# Volume per atom and density for a set of crystals that contain zinc

Given: the volume per atom and density of 18 crystals that contain zinc, as calculated with PET-MAD-S 1.6 in UPET 0.3.1. The formula alone fixes the mean atomic mass, so it is not a result of the calculations. Such calculations leave open whether every crystal here can be made. Some exist only on paper.

```
crystal	mean atomic mass (u)	volume per atom (Å³)	density (g/cm³)
NaLaZn4P4 (P2/m)	54.73	19.635	4.6
ZnSnTeSe (P3m1)	97.67	33.114	4.9
MgZn3SeS3 (Cm)	49.45	21.154	3.9
Zn2HgTe2Se (Imm2)	110.92	28.747	6.4
Mg3ZnO4 (P4/mmm)	25.29	9.395	4.5
ZnCd3Se2S2 (Pm)	78.08	25.436	5.1
ZnCd2Se3 (P3m1)	87.85	26.730	5.5
ZnCoPt2O4 (P2/m)	72.31	10.702	11.2
ZnSnSe2 (P-4m2)	85.51	29.287	4.8
ZnHgSeS (R3m)	94.25	24.352	6.4
Zn4CdSe2S3 (R3m)	62.81	21.958	4.7
Li5Zn (P-62m)	16.68	17.522	1.6
Mg3Zn6Cd3Se4S8 (Cm)	57.28	22.825	4.2
CdZnS2 (P-4m2)	60.48	22.296	4.5
ZnGe2SnN4 (Cm)	48.17	13.422	6.0
BaZnSeO (Pm)	74.42	22.377	5.5
BaSrZn2N2F2 (P2_1/m)	52.72	15.201	5.8
LiZnPS4 (I-4)	33.08	21.417	2.6
```

Crystals with a larger volume per atom mostly have a higher mean atomic mass. The tendency does not hold for LiZnPS4 against ZnCoPt2O4. With a volume per atom of 21.417 Å³ against 10.702 Å³, LiZnPS4 still has a mean atomic mass of 33.08 u, which is lower than the 72.31 u of ZnCoPt2O4.